**Formation energy and transverse speed of sound for crystals that contain gallium**

Calculations with MACE-MPA-0 in MACE provided the formation energy and transverse speed of sound for the 10 crystals that contain gallium in the following table. The mean atomic mass is not a result of the calculations but follows directly from the formula.

| crystal | mean atomic mass (u) | formation energy (eV/atom) | transverse speed of sound (km/s) |
|---|---|---|---|
| Ga4Te2SeS (Pm) | 81 | -0.41 | 1.724 |
| AlGaAg2Se4 (I-4) | 79 | -0.55 | 1.773 |
| Ga4CoIr3 (Im-3m) | 114 | -0.35 | 1.892 |
| LaGa3 (Cu3Au type) | 87 | -0.50 | 2.462 |
| Ga4SbAs2P (Pmm2) | 73 | -0.30 | 2.559 |
| GaIn2BiO6 (R3) | 60 | -1.66 | 2.587 |
| AlGa3In2As3P3 (Cm) | 65 | -0.35 | 2.708 |
| LaGa5Co (P4/mmm) | 78 | -0.45 | 2.740 |
| ScAl4Ga2InO12 (P1) | 30 | -2.72 | 4.088 |
| ScAlGaN3 (P3m1) | 31 | -1.04 | 4.705 |

There is a tendency for the mean atomic mass to be lower where the transverse speed of sound is higher. For Ga4CoIr3 and Ga4Te2SeS, the tendency is reversed. Although Ga4CoIr3 has the higher transverse speed of sound (1.892 km/s against 1.724 km/s), its mean atomic mass of 114 u is higher than that of Ga4Te2SeS, 81 u. A mean transverse speed of sound of 3.319 km/s holds for the 4 crystals that contain aluminium, against 2.327 km/s for all others.